# Crystals of the Cu3Au type: density and lattice parameter a

For 7 crystals of the Cu3Au type, the density and lattice parameter a were calculated with PBE, using VASP, and the results are collected in the table. Unlike the other columns, the mean atomic mass needs no calculation. It is fixed by the chemical formula.

| crystal | density (g/cm³) | mean atomic mass (u) | a (Å) |
|---|---|---|---|
| Cu3Se | 8.116 | 67.4 | 3.81 |
| SnTe3 | 7.147 | 125.4 | 4.88 |
| PbO3 | 9.293 | 63.8 | 3.56 |
| BaZn3 | 5.051 | 83.4 | 4.81 |
| Si3As | 4.069 | 39.8 | 4.02 |
| BiP3 | 6.460 | 75.5 | 4.27 |
| Si3O | 3.182 | 25.1 | 3.74 |

As a rule, where the mean atomic mass is higher, the lattice parameter a is larger too. Cu3Se and Si3As go against this tendency: Cu3Se has the higher mean atomic mass (67.4 u against 39.8 u), yet its lattice parameter a is smaller, 3.81 Å against 4.02 Å. No crystal here exceeds SnTe3 in lattice parameter a, which reaches 4.88 Å, and none falls below PbO3, which comes to 3.56 Å.

It is usual for PBE to give slightly larger volumes than measurement, so the calculated densities are slightly low.